This file holds densities of states near the Fermi level for 20 crystals that contain boron. The values come from PBEsol calculations run in FLEUR. Structure relaxation was done with PBE prior to the calculations listed here. Note on mean atomic mass: it is derived from the formula alone.

| crystal | mean atomic mass (u) | DOS within 0.2 eV of the Fermi level (states/eV per atom) |
|---|---|---|
| BAs (rock salt) | 43 | 0.397 |
| CrB2 (P6/mmm) | 25 | 0.765 |
| ZrHfPt6B (P4mm) | 161 | 0.303 |
| InBSbP (Pmm2) | 70 | 0.454 |
| Ta4B3 (R3m) | 108 | 0.498 |
| Mn4AlGaB4 (C2/m) | 36 | 0.584 |
| FeB (Pnma) | 33 | 0.800 |
| CrMoB8 (C2/m) | 23 | 0.105 |
| Hf3VB4 (Pm) | 79 | 0.471 |
| ZrCr3B2 (P6/mmm) | 45 | 0.647 |
| HfTiBN (R3m) | 63 | 0.220 |
| Hf4Ru2BN (P-3m1) | 118 | 0.726 |
| YNi2B2C (I4/mmm) | 40 | 0.501 |
| Re3B (Cmcm) | 142 | 0.555 |
| Ni6Si2B (P-62m) | 47 | 0.457 |
| CoPd3B2 (Fmm2) | 67 | 0.629 |
| Hf3BC2 (I4/mmm) | 95 | 0.266 |
| BP (rock salt) | 21 | 0.376 |
| Hf4W2BN (P-3m1) | 138 | 1.016 |
| Zr3VB4 (Pm) | 46 | 0.618 |

- In this table, the density of states near the Fermi level says little about the mean atomic mass.
- The density of states near the Fermi level is highest for Hf4W2BN and lowest for CrMoB8. The values are 1.016 states/eV per atom and 0.105 states/eV per atom.
- A similar density of states near the Fermi level does not mean a similar mean atomic mass. Ta4B3 and YNi2B2C have 0.498 states/eV per atom and 0.501 states/eV per atom, but 108 u and 40 u.